**Computed width of the top valence band, shortest interatomic distance and band gap for a set of crystals of three elements**

The width of the top valence band, shortest interatomic distance and band gap in this table belong to 6 crystals of three elements and result from calculations with LDA in the unnamed plane-wave code. Note the difference in origin: the calculations give the other values, while the formula gives the mean atomic mass.

```
crystal         structure  top valence band width (eV)  mean atomic mass (u)  shortest distance (Å)  band gap (eV)
SrTiO3   cubic perovskite                          1.1                 36.70                  1.927           1.85
ZnSiP2       chalcopyrite                          1.4                 38.85                  2.242           1.11
BaTiO3   cubic perovskite                          1.0                 46.64                  1.967           1.83
ZnGeP2       chalcopyrite                          1.6                 49.99                  2.317           1.00
KTaO3    cubic perovskite                          1.1                 53.61                  1.976           2.13
GaCuSe2      chalcopyrite                          1.1                 72.80                  2.353           0.17
```

Sort the table by shortest interatomic distance, and the band gap mostly decreases along it. KTaO3 does not fit this tendency: its shortest interatomic distance is larger than that of SrTiO3 (1.976 Å against 1.927 Å), yet its band gap is larger, 2.13 eV against 1.85 eV. The mean shortest interatomic distance is 1.957 Å for the 3 crystals that contain oxygen and 2.304 Å for the rest.